The following shear modulus, transverse speed of sound and elastic constant C12 of 17 crystals of space group R3m were calculated with VASP 6.6.1 at the PBEsol level.

```
crystal      shear modulus (GPa)  transverse speed of sound (km/s)  C12 (GPa)
Ge2SnN4                    125.3                             4.275     125.06
ScAlO3                      97.0                             5.024     154.32
Si3Ge                       59.6                             4.346      48.61
Al3Ga2AsP4                  46.8                             3.742      52.46
Ga3AlAs4                    42.1                             2.936      42.38
Ga4In3P7                    41.4                             3.045      45.36
InSiP                       39.4                             3.098      46.83
Ga3In2As4P                  35.4                             2.595      40.97
ZnBeTeSe                    34.1                             2.549      39.09
AlGa4Sb5                    30.7                             2.409      32.05
In4As3P                     27.7                             2.265      39.79
CdPbSeS                     25.8                             1.857      49.89
NaBiTeSe                    18.8                             1.734      20.49
Cd5TeSeS3                   15.4                             1.711      45.96
Hg2SeS                      14.8                             1.377      44.42
MgCd3Te2S2                  14.3                             1.712      37.18
Li2Ag2BrCl3                 11.0                             1.569      28.98
```

Ge2SnN4 has the highest shear modulus in the table (125.3 GPa), and Li2Ag2BrCl3 has the lowest shear modulus (11.0 GPa). Crystals with a higher shear modulus mostly have a higher transverse speed of sound as well, though not without exception. The tendency does not hold for Ga3AlAs4 and InSiP. With a higher shear modulus (42.1 GPa against 39.4 GPa), Ga3AlAs4 still has a lower transverse speed of sound (2.936 km/s against 3.098 km/s). For the 4 crystals that contain sulfur, the mean shear modulus comes to 17.6 GPa, while the other crystals give 46.9 GPa.